## Point defects in crystals that contain oxygen and their gap between filled and empty levels and defect formation energy

We calculate the gap between filled and empty levels and defect formation energy of 7 point defects in crystals that contain oxygen with PBE in GPAW, and the following table reports the results.

| crystal | crystal structure | defect | gap between filled and empty levels (eV) | defect formation energy (eV) |
|---|---|---|---|---|
| SiSn3O8 | Cmmm | O vacancy (next to 1 Si), cell of 23 atoms | 1.9 | 3.642 |
| AlFeBi2O6 | R3 | Bi vacancy (site 1 of 2), cell of 29 atoms | 0.0 | 4.133 |
| NbBO4 | I4_1/amd | O vacancy, cell of 35 atoms | 0.2 | 4.936 |
| MgZn5O6 | P31m | Zn vacancy (site 1 of 2), cell of 35 atoms | 0.0 | 5.416 |
| MgZnO2 | P3m1 | O vacancy (next to 3 Mg and 1 Zn), cell of 35 atoms | 1.7 | 5.228 |
| Si3GeO8 | Cmmm | O vacancy (site 3 of 3), cell of 23 atoms | 2.5 | 6.020 |
| InNi2SbO6 | R3 | Sb-on-In antisite, cell of 40 atoms | 0.6 | 1.540 |

We find no clear connection between the gap between filled and empty levels and the defect formation energy of these crystals.

Throughout, the defects are neutral, and the pure elements serve as the reference for the atoms that are exchanged.